Crystals of space group Pmc2_1 that contain selenium: band gap, mean nearest-neighbour distance and density

Values of band gap, mean nearest-neighbour distance and density for 15 crystals of space group Pmc2_1 that contain selenium. They were calculated in VASP 6.6.1 with PBEsol. The mean atomic mass is given for reference. It follows directly from the formula.

<table>
<tr><th>crystal</th><th>mean atomic mass (u)</th><th>band gap (eV)</th><th>mean nearest-neighbour distance (Å)</th><th>density (g/cm³)</th></tr>
<tr><td>LiHSe</td><td>29</td><td>2.48</td><td>1.853</td><td>2.7</td></tr>
<tr><td>Zn2SeS</td><td>60</td><td>1.62</td><td>2.352</td><td>4.8</td></tr>
<tr><td>CuAgP2Se2</td><td>65</td><td>0.00</td><td>2.274</td><td>5.3</td></tr>
<tr><td>MnNiSeS</td><td>56</td><td>0.00</td><td>2.208</td><td>5.5</td></tr>
<tr><td>GeSnSeS</td><td>76</td><td>0.62</td><td>2.509</td><td>5.5</td></tr>
<tr><td>ZnCdSe2</td><td>84</td><td>0.77</td><td>2.490</td><td>5.5</td></tr>
<tr><td>FeGeSeS</td><td>60</td><td>0.00</td><td>2.458</td><td>5.5</td></tr>
<tr><td>Zn2TeSe</td><td>84</td><td>1.03</td><td>2.493</td><td>5.6</td></tr>
<tr><td>ZnCd3Se4</td><td>90</td><td>0.66</td><td>2.538</td><td>5.6</td></tr>
<tr><td>Cd2TeSe</td><td>108</td><td>0.49</td><td>2.685</td><td>5.8</td></tr>
<tr><td>TaVSe5</td><td>90</td><td>0.00</td><td>2.395</td><td>6.2</td></tr>
<tr><td>Sn2TeSe</td><td>111</td><td>0.00</td><td>2.839</td><td>6.5</td></tr>
<tr><td>TaInSeS</td><td>102</td><td>0.00</td><td>2.590</td><td>7.8</td></tr>
<tr><td>Hg2SeS</td><td>128</td><td>0.00</td><td>2.580</td><td>7.8</td></tr>
<tr><td>Hg2TeSe</td><td>152</td><td>0.00</td><td>2.706</td><td>7.9</td></tr>
</table>

The largest mean nearest-neighbour distance is that of Sn2TeSe, at 2.839 Å. The smallest mean nearest-neighbour distance is that of LiHSe, at 1.853 Å. The mean nearest-neighbour distance follows the mean atomic mass in most cases. A higher mean atomic mass tends to mean a larger mean nearest-neighbour distance. Compare TaVSe5 with GeSnSeS. TaVSe5 has the higher mean atomic mass (90 u against 76 u), but its mean nearest-neighbour distance is smaller (2.395 Å against 2.509 Å). The series Zn2TeSe 2.493 Å, Cd2TeSe 2.685 Å, Hg2TeSe 2.706 Å replaces one element by the next one down its group. The mean nearest-neighbour distance increases every time.